Computed band gap and volume per atom for a set of crystals of four elements

What follows is a table of band gap and volume per atom for 10 crystals of four elements, computed with SIESTA at the AM05 level. The mean atomic mass in the table is not a result of the calculations but follows directly from the chemical formula.

| crystal | structure | band gap (eV) | mean atomic mass (u) | volume per atom (Å³) |
|---|---|---|---|---|
| NaBiTeSe | P3m1 | 0.939 | 110 | 36.51 |
| Rb3K3Ag2O2 | P-4m2 | 0.164 | 62 | 32.44 |
| MgCd3Te2Se2 | P3m1 | 0.611 | 97 | 31.37 |
| Mg3Zn3Te5Se | P31m | 1.284 | 82 | 29.75 |
| Zn3Hg2Se3S2 | R3m | 0.000 | 90 | 24.45 |
| CaCoNiAs2 | I-4m2 | 0.000 | 62 | 16.08 |
| TiNbSi2Ge2 | F222 | 0.000 | 57 | 14.87 |
| LaB2BrO4 | P-1 | 3.489 | 38 | 14.01 |
| NbMoSiC | P3m1 | 0.000 | 57 | 12.92 |
| Ti3Nb3Si2C4 | P3m1 | 0.000 | 44 | 12.27 |

Of all entries, NaBiTeSe has the largest volume per atom, at 36.51 Å³, while Ti3Nb3Si2C4 has the smallest volume per atom, at 12.27 Å³. Across the table, crystals with a larger volume per atom tend to have a higher mean atomic mass as well, although the trend is not strict. One departure from this trend is Rb3K3Ag2O2: its volume per atom of 32.44 Å³ is larger than that of Zn3Hg2Se3S2 (24.45 Å³), yet its mean atomic mass, 62 u, is lower than the 90 u of Zn3Hg2Se3S2.